Table: volume per atom and formation energy, crystals that contain carbon

Table of volume per atom and formation energy, calculated with PBEsol in GPAW, covering 16 crystals that contain carbon.

| crystal | volume per atom (Å³) | formation energy (eV/atom) |
|---|---|---|
| Y2SeC (R-3m) | 19.4 | -1.245 |
| Cs2PtC2 (P-3m1) | 28.1 | -0.042 |
| TaMoCN (Cm) | 10.4 | -0.727 |
| Ti2NiCN2 (P3m1) | 9.8 | -0.834 |
| Nb3AlC2 (P6_3/mmc) | 13.2 | -0.651 |
| Si2Ge5C (P3m1) | 19.4 | 0.345 |
| Ti4Ta2CrAlC4 (P-3m1) | 12.5 | -0.631 |
| Si4GeSn2C5 (Cm) | 13.5 | 0.311 |
| Hf3CN2 (P-3m1) | 11.7 | -1.633 |
| Si5GeSnC5 (Pm) | 12.5 | 0.246 |
| Nb6C2N (P312) | 13.5 | -0.763 |
| Ta3Al2Mo3C4 (P3m1) | 12.6 | -0.441 |
| Zr2HfIn3C6 (Pm) | 13.1 | 0.394 |
| HfSi2CO8 (P3) | 15.1 | -2.309 |
| Si4GeSn2C5 (Pm) | 13.2 | 0.210 |
| VWC2 (Pmm2) | 9.7 | -0.156 |

Between the volume per atom and the formation energy there is no clear connection in this set.